Calculated mean nearest-neighbour distance and formation energy for crystals of three elements

We calculated mean nearest-neighbour distance and formation energy for 10 crystals of three elements. All values come from PBEsol calculations carried out in VASP.

```
crystal,mean nearest-neighbour distance (Å),formation energy (eV/atom)
LiIn2H6 (P321),1.9115,0.16
NiHS2 (Cmcm),1.9244,-0.26
InCu3O2 (Pmma),1.9272,-0.40
InCuO2 (P-6m2),2.1564,-0.90
Ni4Si3Ge (Pmc2_1),2.2807,-0.53
InB4Sb5 (Cm),2.3264,0.42
ZrCoSi2 (Pmn2_1),2.4173,-0.75
Zn3SbAs (Pm-3m),2.5865,0.43
Ge4SnS5 (R3m),2.6044,-0.30
ZrCdSb2 (R3m),2.8198,-0.05
```

The formation energy ranges from -0.90 eV/atom for InCuO2 to 0.43 eV/atom for Zn3SbAs. No clear connection between mean nearest-neighbour distance and formation energy can be seen among these crystals. Zn3SbAs and Ge4SnS5 have nearly the same mean nearest-neighbour distance (2.5865 Å and 2.6044 Å), yet their formation energies differ clearly: 0.43 eV/atom and -0.30 eV/atom. The 3 crystals that contain antimony have a mean formation energy of 0.27 eV/atom, compared with -0.43 eV/atom for the others.